The maximum atomic spin moment and density given here for 10 crystals of three elements are calculated values (r2SCAN, VASP). The mean atomic mass is not a calculated result but follows directly from the chemical formula.

| crystal | structure | max. spin moment of an atom (μB) | mean atomic mass (u) | density (g/cm³) |
|---|---|---|---|---|
| Zr3MoO8 | C222 | 1.7 | 41.5 | 4.924 |
| Na4FeO3 | Cc | 3.5 | 24.5 | 2.785 |
| Fe2SnPb3 | Fmm2 | 3.0 | 142.0 | 10.611 |
| Ni3TeO6 | R3 | 1.7 | 40.0 | 6.430 |
| MnAl2O4 | spinel | 4.4 | 24.7 | 4.182 |
| Ti3CrN4 | P4/mmm | 2.7 | 31.5 | 5.553 |
| MnPbO3 | P6_3/mmc | 2.8 | 62.0 | 8.066 |
| MnFe2Pt | P-6m2 | 3.6 | 90.4 | 10.938 |
| TaVO4 | I-4m2 | 1.9 | 49.3 | 6.714 |
| SrMnSn2 | I4/mmm | 4.1 | 95.0 | 5.434 |

Grouping the table by whether the crystals contain manganese gives a mean maximum atomic spin moment of 3.7 μB for those 4 crystals and 2.4 μB for the others. The density and the maximum atomic spin moment show no systematic relation here.